This table holds calculated maximum atomic spin moment and Fermi velocity for 15 crystals of three elements, obtained with LDA in ABINIT 10.8.3. Structural relaxation had been done separately, with PBEsol.

```
crystal                max. spin moment of an atom (μB)  mean Fermi velocity (×10⁵ m/s)
MnCo2Si (Heusler)                                 2.800                             4.5
NiMoSi (half-Heusler)                             0.468                             2.0
Al2CoCu (P4/mmm)                                  0.000                             4.4
MgCuO2 (P-4m2)                                    0.526                             1.6
Co2NiPt (P4/mmm)                                  1.718                             3.2
FeCoPt (Imm2)                                     2.649                             2.6
Mn2CoSb (F-43m)                                   2.773                             1.3
ZnNiPt2 (P4/mmm)                                  0.000                             3.3
Al2CoAg (P4/mmm)                                  0.379                             4.9
Co2NiIr (P4/mmm)                                  1.359                             2.8
CoNiSi (half-Heusler)                             0.813                             2.1
CoCu2Pt (Pmmm)                                    1.636                             2.5
Co2NiSi (Heusler)                                 0.533                             1.7
TiVN2 (P-3m1)                                     0.000                             2.6
ZrVN2 (P4/mmm)                                    0.576                             4.3
```

We saw no clear link between the maximum atomic spin moment and the Fermi velocity of these crystals. Taken as a group, the 10 crystals that contain cobalt averaged 1.466 μB in maximum atomic spin moment, the remaining ones 0.314 μB. MnCo2Si (2.800 μB) and Mn2CoSb (2.773 μB) were close in maximum atomic spin moment but far apart in Fermi velocity, at 4.5 ×10⁵ m/s and 1.3 ×10⁵ m/s.